### Computed ionisation energy and band gap for films that contain sodium

The table brings together 10 films that contain sodium and their ionisation energy and band gap, every figure the result of a calculation with LDA, run in VASP. The structures used here come from an earlier relaxation with r2SCAN, a different method from the one used for the values.

| crystal | crystal structure | film | ionisation energy (eV) | band gap (eV) |
|---|---|---|---|---|
| NaSbO3(11-20) | R-3 | 8.0 Å | 7.16 | 1.895 |
| NaBrO3(001) | P2_13 | 13.3 Å | 7.08 | 4.431 |
| Na4ZnCdS4(001) | I222 | 21.8 Å | 5.04 | 1.936 |
| NaAgCl2(001) | – | 11 Å, Na at the surface | 5.01 | 1.574 |
| Na5LiC6(010) | Imm2 | 6.1 Å | 4.89 | 3.397 |
| Na2HfZnO4(010) | C2/m | 7.8 Å | 4.45 | 1.549 |
| Na2PdC2(11-20) | P-3m1 | 6.7 Å | 4.25 | 0.559 |
| NaCdSb(010) | Pnma | 11.8 Å | 4.13 | 0.194 |
| Na3In2CoO6(010) | C2/m | 9.4 Å | 4.05 | 0.468 |
| Na2PtC2(11-20) | P-3m1 | 4.5 Å | 3.13 | 0.753 |

No crystal in the table has a band gap above that of NaBrO3(001), which comes to 4.431 eV, and none falls below that of NaCdSb(010), at 0.194 eV. As a loose trend, the ionisation energy is higher in those crystals whose band gap is larger. One pair that breaks the pattern is Na5LiC6(010) and NaSbO3(11-20). Although Na5LiC6(010) has a larger band gap (3.397 eV, compared with 1.895 eV for NaSbO3(11-20)), its ionisation energy is lower (4.89 eV, compared with 7.16 eV). A further exception comes from Na2PtC2(11-20) and NaCdSb(010). The band gap of Na2PtC2(11-20) is larger, 0.753 eV compared with 0.194 eV, but its ionisation energy of 3.13 eV is lower than the 4.13 eV found for NaCdSb(010).